Calculated work function, density of states near the Fermi level, mean nearest-neighbour distance and surface energy for films that contain tungsten

With PBE in Quantum ESPRESSO 7.5, we calculate the work function, density of states near the Fermi level, mean nearest-neighbour distance and surface energy of 20 films that contain tungsten and list them below.

| crystal | crystal structure | film | work function (eV) | DOS within 0.2 eV of the Fermi level (states/eV per atom) | mean nearest-neighbour distance (Å) | surface energy (J/m²) |
|---|---|---|---|---|---|---|
| WMo3N2(010) | Imm2 | 8.5 Å | 4.003 | 0.65 | 2.08 | 2.0 |
| WN(11-20) | WC type | 4.3 Å | 4.411 | 0.67 | 2.11 | 1.9 |
| WP2(100) | C2/m | 11.2 Å | 4.682 | 0.46 | 2.42 | 1.5 |
| WC(11-20) | WC type | 5.8 Å | 4.647 | 0.59 | 2.10 | 3.8 |
| W4Mo(010) | Fmmm | 4.5 Å | 4.569 | 1.06 | 2.60 | 3.0 |
| PtW(001) | Pmma | 5.0 Å | 5.071 | 0.79 | 2.73 | 2.1 |
| WMoSi4(010) | Pmmn | 15.7 Å | 4.486 | 0.32 | 2.58 | 2.4 |
| WMo(010) | Cmmm | 13.5 Å | 4.632 | 0.68 | 2.69 | 3.0 |
| WO2(100) | rutile | 12.5 Å | 5.909 | 0.30 | 1.95 | 1.5 |
| WSiGe(100) | I4mm | 6.6 Å | 4.846 | 0.76 | 2.59 | 2.3 |
| W2MoSi6(100) | C2/m | 11.8 Å | 4.753 | 0.35 | 2.51 | 2.4 |
| NbW2(010) | Cmmm | 9.1 Å | 4.601 | 0.78 | 2.72 | 2.9 |
| TaW(010) | Cmmm | 11.6 Å | 4.776 | 0.82 | 2.76 | 2.7 |
| TaWN2(11-20) | P3m1 | 4.6 Å | 3.459 | 0.37 | 2.01 | 1.3 |
| NbW(100) | Cmmm | 6.5 Å | 3.848 | 1.84 | 2.66 | 3.4 |
| WPb2(0001) | P6_222 | 12.7 Å | 4.111 | 0.82 | 2.91 | 0.4 |
| W3Mo2(100) | C2/m | 13.0 Å | 4.345 | 0.76 | 2.65 | 3.4 |
| AlWN2(11-20) | P3m1 | 4.5 Å | 3.420 | 0.24 | 1.88 | 1.5 |
| WSi2(110) | I4/mmm | 11.4 Å | 4.303 | 0.50 | 2.55 | 2.3 |
| TaWMo(11-20) | P3m1 | 9.1 Å | 4.595 | 0.73 | 2.69 | 2.9 |

The mean nearest-neighbour distance is largest for WPb2(0001) and smallest for AlWN2(11-20): 2.91 Å against 1.88 Å. On the whole, the crystals with the larger mean nearest-neighbour distance also have the higher density of states near the Fermi level.

Compare WMoSi4(010) and WMo3N2(010). The mean nearest-neighbour distance of WMoSi4(010) is larger, 2.58 Å against 2.08 Å, but its density of states near the Fermi level is lower: 0.32 states/eV per atom against 0.65 states/eV per atom. A similar mean nearest-neighbour distance does not guarantee a similar density of states near the Fermi level: NbW(100) and TaWMo(11-20) give 2.66 Å and 2.69 Å, but 1.84 states/eV per atom and 0.73 states/eV per atom.